Using MACE and MACE-MPA-0, we calculated the Poisson's ratio, Young's modulus, elastic constant C13 and Debye temperature of 9 crystals that contain rhodium, and the table that follows lists them for each crystal.

| crystal | Poisson's ratio | Young's modulus (GPa) | C13 (GPa) | elastic Debye temperature (K) |
|---|---|---|---|---|
| Al2CuRh2 (P3m1) | 0.384 | 99.6 | 92 | 306.9 |
| Fe2PdRh (P4/mmm) | 0.320 | 174.5 | 146 | 363.7 |
| Co2PtRh (P3m1) | 0.324 | 235.1 | 135 | 368.2 |
| CuRh (WC type) | 0.327 | 194.9 | 107 | 374.5 |
| AlRhIr (P3m1) | 0.309 | 253.7 | 144 | 381.5 |
| TiAlCoRh (P4mm) | 0.322 | 203.0 | 143 | 454.2 |
| NiRhRu2 (P3m1) | 0.279 | 350.3 | 150 | 486.2 |
| Co2Rh (CdI2 type) | 0.275 | 303.9 | 122 | 497.9 |
| Co2RhMo (P4/mmm) | 0.268 | 341.1 | 178 | 511.7 |

Crystals with a higher Poisson's ratio tend to have a lower Debye temperature. Not every pair follows the trend. Compare CuRh and Fe2PdRh: the Poisson's ratio is 0.327 for CuRh and 0.320 for Fe2PdRh, while the Debye temperature is 374.5 K and 363.7 K, so here the Debye temperature is higher for the crystal whose Poisson's ratio is higher. A mean Poisson's ratio of 0.338 is found for the 3 crystals that contain aluminium, against 0.299 for all the others.